## Crystals of space group R-3m and their calculated minimum optical phonon frequency, density and mean nearest-neighbour distance

The following table gives the calculated minimum optical phonon frequency, density and mean nearest-neighbour distance for each of 18 crystals of space group R-3m. All values were obtained with EAM in LAMMPS.

| crystal | min. optical phonon at Γ (cm⁻¹) | density (g/cm³) | mean nearest-neighbour distance (Å) |
|---|---|---|---|
| Au3Pt2 | 28.0 | 18.70 | 2.81 |
| FeCo2Pt4 | 38.5 | 17.17 | 2.61 |
| AgPt | 76.2 | 16.43 | 2.74 |
| NiAgPt2 | 46.8 | 16.37 | 2.59 |
| Cu3Pt2 | 51.0 | 14.70 | 2.58 |
| Ag6Au7 | 24.9 | 14.53 | 2.74 |
| Al2Cu3Pt3 | 36.4 | 13.12 | 2.53 |
| Fe2NiPt | 55.7 | 12.68 | 2.52 |
| Fe2Ni2Pt | 47.7 | 11.99 | 2.50 |
| AlCu2Pt | 67.0 | 11.19 | 2.53 |
| Ag | 56.1 | 10.47 | 2.89 |
| Cu3Pd2 | 51.4 | 10.08 | 2.60 |
| Co2Ag3 | 55.1 | 9.89 | 2.71 |
| Co2NiPd | 42.4 | 9.62 | 2.52 |
| Al2Ni5Pt | 81.2 | 9.09 | 2.49 |
| NiCu | 120.4 | 8.90 | 2.51 |
| Co2NiCu | 91.6 | 8.88 | 2.50 |
| Co3Cu | 87.7 | 8.82 | 2.50 |

On the whole, crystals with a higher minimum optical phonon frequency have a lower density. One exception is AgPt. Its minimum optical phonon frequency of 76.2 cm⁻¹ exceeds the 42.4 cm⁻¹ of Co2NiPd, while its density, at 16.43 g/cm³, is higher than that of Co2NiPd, at 9.62 g/cm³. The minimum optical phonon frequency is highest for NiCu, which reaches 120.4 cm⁻¹, and lowest for Ag6Au7, which has 24.9 cm⁻¹.